Below are 12 films with (100) faces with their work function and density of states near the Fermi level, all computed with PBEsol using Quantum ESPRESSO 7.5.

| crystal | crystal structure | film | work function (eV) | DOS within 0.2 eV of the Fermi level (states/eV per atom) |
|---|---|---|---|---|
| Co2Ni3Pd(100) | – | 8 Å, Co at the surface | 4.439 | 1.323 |
| Y3Au2(100) | – | 8 Å, Au at the surface | 3.487 | 1.164 |
| Fe2CoNi(100) | I-4m2 | 6.9 Å | 4.598 | 1.065 |
| VS2(100) | rutile | 8.5 Å | 5.693 | 0.923 |
| SnPb(100) | Pmma | 4.7 Å | 4.130 | 0.876 |
| LiIr3(100) | Imm2 | 6.7 Å | 4.483 | 0.874 |
| MoO2(100) | rutile | 4.6 Å | 4.421 | 0.735 |
| YNi2Si2(100) | I4/mmm | 7.9 Å | 4.238 | 0.664 |
| Ni4PtSi2Ge(100) | – | 9 Å, Pt at the surface | 5.111 | 0.495 |
| GaSb(100) | – | 14 Å, Sb at the surface | 4.343 | 0.437 |
| LaIrSi3(100) | I4mm | 6.4 Å | 4.071 | 0.374 |
| Sn5Se2O8(100) | – | 12 Å, Se at the surface | 4.817 | 0.097 |

VS2(100) has the largest work function in the table (5.693 eV), and Y3Au2(100) has the smallest work function (3.487 eV). Here the work function gives no clear indication of the density of states near the Fermi level. For Co2Ni3Pd(100), the work function is 4.439 eV and the density of states near the Fermi level is 1.323 states/eV per atom. For MoO2(100), they are 4.421 eV and 0.735 states/eV per atom. The work functions nearly agree, while the densities of states near the Fermi level do not.